Computed refractive index and effective hole mass of crystals that contain oxygen

Listed here are 13 crystals that contain oxygen with their refractive index and effective hole mass. These are calculated values, obtained with r2SCAN in the unnamed plane-wave code, not measurements. The mean atomic mass needs no calculation of this kind, since it is fixed by the formula of each crystal.

| crystal | long-wavelength refractive index | hole mass (mₑ) | mean atomic mass (u) |
|---|---|---|---|
| CaAlAsO (P6_3mc) | 2.41 | 0.347 | 39.5 |
| HfTiPb2O6 (I4mm) | 2.46 | 0.541 | 73.7 |
| La4TeSO4 (Cmmm) | 2.38 | 0.708 | 77.9 |
| HfO2 (fluorite) | 2.22 | 0.716 | 70.2 |
| GeO2 (Pbcn) | 2.03 | 0.951 | 34.9 |
| SrCa2O3 (Immm) | 1.88 | 1.248 | 36.0 |
| SiGeO4 (Cmmm) | 1.90 | 1.275 | 27.5 |
| BaCaTi2O6 (Amm2) | 2.31 | 1.311 | 36.9 |
| NbAlO4 (Pbcn) | 2.24 | 1.482 | 30.6 |
| TaNbAg2O6 (R-3) | 2.55 | 1.773 | 58.6 |
| ZrHf3O8 (P1) | 2.19 | 1.919 | 62.9 |
| TaAgO3 (R-3c) | 2.44 | 1.958 | 67.4 |
| SiGeO4 (C222_1) | 1.57 | 2.580 | 27.5 |

The refractive index ranges from 1.57 for SiGeO4 (C222_1) to 2.55 for TaNbAg2O6. As a rule, crystals with a higher mean atomic mass also have a higher refractive index, though the tendency is not strict. La4TeSO4 and TaNbAg2O6 show an exception. The mean atomic mass is higher for La4TeSO4 (77.9 u, against 58.6 u for TaNbAg2O6), yet the refractive index of La4TeSO4 is lower: 2.38 against 2.55. For the 3 crystals that contain germanium, the mean refractive index comes to 1.83. The remaining crystals give a mean of 2.31.